Calculated values of formation energy, volume per atom and density for 12 crystals that contain tellurium follow. All runs used MACE-MPA-0 in MACE.

```
crystal      structure  formation energy (eV/atom)  volume per atom (Å³)  density (g/cm³)
TiTeH2O6           R-3                      -1.481                  8.87            5.122
Zn4TeO3          P-43m                      -1.101                 15.41            5.886
Zn6TeSe3S2          Pm                      -0.686                 23.40            4.854
GaAuGeTeSe3         P1                      -0.289                 27.51            6.069
Cd2TeSe           Amm2                      -0.412                 28.53            6.277
TiZnCu2Te4        Aem2                      -0.294                 28.55            5.459
CdSnTe3            R3m                      -0.203                 30.89            6.599
AgTe          wurtzite                       0.043                 32.43            6.029
CdHg3Te2SeS         Cm                      -0.259                 32.81            6.835
GeBiSbTe4        I-4m2                      -0.076                 32.88            6.592
MgHg3Te4            Cm                      -0.356                 36.47            6.468
Hg6PbTe7           R3m                      -0.192                 38.64            7.072
```

The density tends to be higher where the volume per atom is larger. TiZnCu2Te4 runs against this: its volume per atom is larger than that of GaAuGeTeSe3 (28.55 Å³ against 27.51 Å³), but its density is lower (5.459 g/cm³ against 6.069 g/cm³). The density follows from the mean atomic mass over the volume per atom, times 1.6605 to convert from u/Å³ to g/cm³. The density ranges from 4.854 g/cm³ for Zn6TeSe3S2 to 7.072 g/cm³ for Hg6PbTe7. Averaged over the 3 crystals that contain zinc, the density is 5.400 g/cm³. The remaining crystals average 6.340 g/cm³.